# Defect formation energy and density of states near the Fermi level of point defects in crystals that contain antimony

Let us work through a set of 12 point defects in crystals that contain antimony. Their defect formation energy and density of states near the Fermi level were calculated with VASP at the PBEsol level and are listed below.

```
crystal     crystal structure                                                                   defect  defect formation energy (eV)  DOS within 0.4 eV of the Fermi level (states/eV per atom)
Na2Zn2SbAs               P4mm                                        Na interstitial, cell of 25 atoms                         1.186                                                      0.132
SrPtSb                  P-6m2  Sb vacancy, +0.75% biaxial strain in the (0001) plane, cell of 23 atoms                         3.038                                                      0.533
Sb                       R-3m                                         N interstitial, cell of 33 atoms                         2.093                                                      0.331
In2SbP                    R3m                P-on-In antisite (next to 3 P and 1 Sb), cell of 28 atoms                         2.153                                                      0.122
LaPd2Sb2               P4/nmm                               Sb vacancy (4-fold site), cell of 29 atoms                         1.398                                                      0.446
In3Sb2As                P-3m1                       As-on-In antisite (next to 6 Sb), cell of 24 atoms                         0.135                                                      0.483
Pt7Sb                   Fm-3m                    Pt vacancy (next to 10 Pt and 2 Sb), cell of 31 atoms                         0.548                                                      0.948
AlGaSbP                   R3m                                      Sb-on-Al antisite, cell of 28 atoms                         2.004                                                      0.124
InSb                     Cmcm                               In vacancy (site 1 of 2), cell of 23 atoms                         0.870                                                      0.408
Ga2SbAs                   R3m                        As-on-Sb antisite (site 1 of 2), cell of 32 atoms                        -0.401                                                      0.044
Ca2AgAuSb4              P-4m2                        Ca-on-Sb antisite (site 1 of 3), cell of 32 atoms                        -0.371                                                      0.464
Mg14AgSb                P-6m2             Sb-on-Mg antisite (next to 2 Ag and 10 Mg), cell of 32 atoms                        -0.442                                                      0.395
```

There is no obvious tendency linking density of states near the Fermi level and defect formation energy among these crystals. If we sort by density of states near the Fermi level, the Pt vacancy in Pt7Sb comes out on top with 0.948 states/eV per atom and the As-on-Sb antisite in Ga2SbAs ends up last with 0.044 states/eV per atom. We treat the defects as neutral and take the energies for atoms exchanged with the pure elements.